**Results for crystals that contain gallium: minimum direct gaps**

Calculations with LDA in FLEUR MaX-R8.1 have given us the minimum direct gaps of 14 crystals that contain gallium, which are set out in the table below. We took the crystal structures as relaxed earlier with PBEsol. Unlike the other columns, the mean atomic mass was not calculated but taken from the formula of each crystal.

| crystal | mean atomic mass (u) | minimum direct gap (eV) |
|---|---|---|
| YAl2GaN4 (Cm) | 33.58 | 2.70 |
| SrGaSiH (P3m1) | 46.61 | 0.99 |
| GaP (zinc blende) | 50.35 | 1.67 |
| Al2GaSb2P (Imm2) | 66.36 | 0.44 |
| BaGaSiH (P3m1) | 59.04 | 0.79 |
| LaGaO3 (R-3c) | 51.33 | 3.77 |
| GaN (zinc blende) | 41.87 | 1.78 |
| Y2AlGaN4 (P2/m) | 41.32 | 0.99 |
| YScGa2N4 (R-3m) | 41.17 | 0.98 |
| Ga2Cu2SeS3 (C2) | 55.21 | 0.47 |
| YGa7P8 (P3m1) | 51.55 | 1.00 |
| Ga2InP3 (Cm) | 57.86 | 0.97 |
| Ga3AlN4 (R-3m) | 36.52 | 1.46 |
| Ga3AlN4 (P3m1) | 36.52 | 2.36 |

The minimum direct gap ranges from 0.44 eV for Al2GaSb2P up to 3.77 eV for LaGaO3. Looking across the table, the minimum direct gap and the mean atomic mass mostly move in opposite directions, so that a larger minimum direct gap usually comes with a lower mean atomic mass. The comparison between LaGaO3 and YScGa2N4 runs the other way. Although the minimum direct gap of LaGaO3 is larger, at 3.77 eV against 0.98 eV, its mean atomic mass is higher, at 51.33 u against 41.17 u. GaP and Y2AlGaN4 form a further exception: GaP has the larger minimum direct gap of the two (1.67 eV against 0.99 eV), yet its mean atomic mass of 50.35 u is higher than the 41.32 u of Y2AlGaN4. The mean atomic mass of YScGa2N4 and of Ga2InP3 differs clearly (41.17 u and 57.86 u) even though their minimum direct gap is nearly identical (0.98 eV and 0.97 eV).